# Calculated defect formation energy and density of states near the Fermi level of point defects in crystals that contain silicon

Using VASP with PBE, the defect formation energy and density of states near the Fermi level were calculated for 10 point defects in crystals that contain silicon, and the table below gives the values.

| crystal | crystal structure | defect | defect formation energy (eV) | DOS within 0.4 eV of the Fermi level (states/eV per atom) |
|---|---|---|---|---|
| TaSiC2 | P3m1 | Si vacancy (site 1 of 2), cell of 31 atoms | 5.686 | 0.36 |
| CoNiSi | half-Heusler | Ni-on-Co antisite, cell of 24 atoms | −0.425 | 1.21 |
| Si6Ge5C | P3m1 | Si vacancy (site 6 of 6), cell of 35 atoms | 2.831 | 0.16 |
| Ti3IrSi4 | Pm | Si vacancy (site 4 of 4), cell of 31 atoms | 1.546 | 0.62 |
| Ti3MoSi8 | Imm2 | Mo-on-Ti antisite (site 2 of 2), cell of 36 atoms | 1.354 | 0.44 |
| TaW3Si7Ge | Cm | Si vacancy (site 6 of 7), cell of 35 atoms | 2.738 | 0.31 |
| CoNi4Si10 | Immm | Si vacancy (next to 4 Ni), cell of 29 atoms | 0.955 | 0.25 |
| Pt4SiGe | C2/m | Si vacancy, cell of 23 atoms | 3.054 | 0.35 |
| Si7Ge | R3 | Ge interstitial, cell of 33 atoms | 1.421 | 0.23 |
| SrAl2Si2 | P-3m1 | Al vacancy, cell of 29 atoms | 2.450 | 0.28 |

At one end of the range lies the Ni-on-Co antisite in CoNiSi, with a density of states near the Fermi level of 1.21 states/eV per atom. At the other lies the Si vacancy in Si6Ge5C, with 0.16 states/eV per atom. Within this set, the defect formation energy and the density of states near the Fermi level do not follow each other in any clear way. A mean density of states near the Fermi level of 0.26 states/eV per atom is found for the 4 crystals that contain germanium, compared with 0.53 states/eV per atom for the others.

The defects are neutral, and their energies are for atoms exchanged with the pure elements.